Surface energy, ionisation energy, electron affinity and band gap across films with (001) faces

For 9 films with (001) faces, surface energy, ionisation energy, electron affinity and band gap were calculated with PBEsol in GPAW and are tabulated below.

```
crystal,crystal structure,film,surface energy (J/m²),ionisation energy (eV),electron affinity (eV),band gap (eV)
CsReO4(001),I4_1/amd,14.7 Å,0.123,7.43,3.2,4.27
LiScTe4(001),P2_1/c,7.0 Å,0.188,4.87,4.3,0.57
CaF2(001),Pnma,3.5 Å,0.299,9.08,1.6,7.49
TaInSe2S2(001),P2_1/c,6.3 Å,0.314,5.70,4.9,0.83
BaSe(001),rock salt,6.6 Å,0.318,4.21,2.2,1.98
NaVO3(001),C2/c,8.3 Å,0.392,6.99,4.3,2.74
LuAgSe2(001),P2_12_12_1,13.4 Å,0.527,5.81,4.8,1.03
Cd2P3I(001),C2/c,7.4 Å,0.687,4.80,4.5,0.26
YNbO4(001),P2/c,13.1 Å,1.033,7.24,3.9,3.35
```

Among these crystals, CaF2(001) shows the largest band gap and Cd2P3I(001) the smallest, with 7.49 eV and 0.26 eV. Crystals with a higher ionisation energy mostly have a larger band gap as well. Compared with BaSe(001), LiScTe4(001) has a higher ionisation energy, 4.87 eV against 4.21 eV, but a smaller band gap, 0.57 eV against 1.98 eV.